For 10 crystals that contain manganese, the elastic constant C44, elastic constant C12 and shear modulus listed here come from calculations with SevenNet-0, carried out in SevenNet. One column stands apart: the mean atomic mass is read off the formula, not obtained from the calculations.

```
crystal      structure  C44 (GPa)  C12 (GPa)  shear modulus (GPa)  mean atomic mass (u)
MnRuSn4           I422       7.42      59.68                   14                   105
MnAlInCu          P4mm      11.09      72.46                   18                    65
MgMnS2             R3m      17.30      40.91                   19                    36
Mn2NiCuSb2       P-4m2      21.02      71.55                   21                    79
Mn6GeSnC2       P4/mmm      22.52     172.25                   42                    54
Mn3PdN           Pm-3m      28.37      52.97                   36                    57
NbMnFe4         P6_3mc      50.37     101.19                   55                    62
MnNi         CsCl type      54.67     146.13                   30                    57
MnPd3       Cu3Au type      59.53      79.88                   37                    94
Sr2TiMnO6        Fm-3m      85.15      79.41                   82                    37
```

Broadly speaking, a higher shear modulus goes hand in hand with a higher elastic constant C44 in this table. Mn6GeSnC2 and MnNi go against the tendency: Mn6GeSnC2 has the higher shear modulus of the two (42 GPa against 30 GPa), while its elastic constant C44 is lower (22.52 GPa against 54.67 GPa).